Results for point defects in crystals that contain sulfur: outward shift of the neighbours and gap between filled and empty levels

Below are outward shift of the neighbours and gap between filled and empty levels of 13 point defects in crystals that contain sulfur, all computed with PBE+D3(BJ) using GPAW 26.7.0.

| crystal | crystal structure | defect | mean outward shift of neighbours (Å) | gap between filled and empty levels (eV) |
|---|---|---|---|---|
| Ga4SeS3 | Imm2 | S-on-Se antisite, cell of 32 atoms | -0.03 | 1.365 |
| GaInSeS | P-6m2 | Ga-on-In antisite, cell of 32 atoms | -0.14 | 0.702 |
| HfTiSn2S8 | P3m1 | S-on-Sn antisite (site 2 of 2), cell of 36 atoms | -0.11 | 0.449 |
| W3MoS8 | P-6m2 | S vacancy (site 3 of 4), cell of 47 atoms | -0.05 | 0.376 |
| Mo2TeSeS2 | P3m1 | Se-on-Te antisite, cell of 24 atoms | -0.03 | 0.348 |
| Sn2SeS3 | P3m1 | Se vacancy, +1% biaxial strain in the (0001) plane, cell of 23 atoms | 0.02 | 0.116 |
| WMoSeS3 | P3m1 | S vacancy (site 3 of 6), cell of 35 atoms | -0.03 | 0.111 |
| MoSeS | P-6m2 | Se-on-Mo antisite (next to 6 S), +0.8% biaxial strain in the (0001) plane, cell of 24 atoms | 0.09 | 0.037 |
| Mo2SeS3 | P3m1 | S vacancy (site 3 of 3), cell of 23 atoms | -0.02 | 0.029 |
| TaReMo2S8 | Pmm2 | Ta-on-Mo antisite (site 2 of 2), cell of 24 atoms | 0.03 | 0.000 |
| SnSeS | P3m1 | Se vacancy, +0.8% biaxial strain in the (0001) plane, cell of 26 atoms | 0.21 | 0.000 |
| W4Se5S3 | Pm | W vacancy (site 2 of 4), cell of 23 atoms | -0.02 | 0.000 |
| In2SeS | P-6m2 | S-on-In antisite (next to 1 In and 3 S), +0.8% biaxial strain in the (0001) plane, cell of 32 atoms | 0.03 | 0.000 |

Where the outward shift of the neighbours is larger, the gap between filled and empty levels is usually smaller. Compared with the W vacancy in W4Se5S3, the Se-on-Mo antisite in MoSeS has a larger outward shift of the neighbours (0.09 Å, -0.02 Å) and still a larger gap between filled and empty levels (0.037 eV, 0.000 eV). The S-on-Se antisite in Ga4SeS3 is another exception: its outward shift of the neighbours is larger than that of the S-on-Sn antisite in HfTiSn2S8 (-0.03 Å against -0.11 Å), yet its gap between filled and empty levels is larger (1.365 eV against 0.449 eV). The outward shift of the neighbours spans from -0.14 Å for the Ga-on-In antisite in GaInSeS to 0.21 Å for the Se vacancy in SnSeS.